**Computed density of states near the Fermi level and change in volume per atom of point defects in crystals that contain tin**

Calculated density of states near the Fermi level and change in volume per atom of 17 point defects in crystals that contain tin are collected in the table. All values were obtained with PBEsol in GPAW.

```
crystal,crystal structure,defect,DOS within 0.4 eV of the Fermi level (states/eV per atom),change in volume (%)
RuSn2,I4/mcm,25% As,0.538,-4.6
SnPbTe2,Pmma,25% In,0.229,-1.7
Ag3Sn,Pmmn,16.7% Zn,0.261,-0.9
GeSn,P3m1,"Pb-doped, cell of 24 atoms",0.162,2.5
Ge3Sn,P-4m2,8.33% Al,0.204,0.2
NiCu3Ag2Sn2,Amm2,25% Bi,0.376,2.7
Si7Sn9,Cmm2,7.14% B,0.124,-2.6
Si3Ge2SnC2,Pmm2,"As-doped, +3% biaxial strain in the (001) plane, cell of 32 atoms",0.234,0.2
Si6Ge5Sn,P3m1,"Co-doped, cell of 36 atoms",0.172,-1.0
Cu2AgSn,Pmm2,25% Zn,0.284,-3.4
Si4GeSn2C5,P3m1,6.25% Bi,0.151,2.8
Si7Sn,P3m1,"P-doped, cell of 32 atoms",0.169,-0.4
Zr4Ge3Sn,P3m1,"8.33% Sb, +2.4% biaxial strain in the (0001) plane",0.747,0.7
Si4GeSn3,P-43m,8.33% Sb,0.236,0.3
Si2GeSnC2,Cm,12.5% B,0.144,0.9
LiCdSn,P6_3/mmc,25% Zn,0.218,-3.9
Ge3Sn2C,P3m1,"N-doped, cell of 24 atoms",0.189,0.4
```

The change in volume per atom is largest for Si4GeSn2C5 with 6.25% Bi (2.8 %) and smallest for RuSn2 with 25% As (−4.6 %). Across these crystals, the change in volume per atom does not follow the density of states near the Fermi level in any clear way. Crystals that contain germanium, 9 in number, have a mean change in volume per atom of 0.8 %, whereas the others have one of −1.8 %.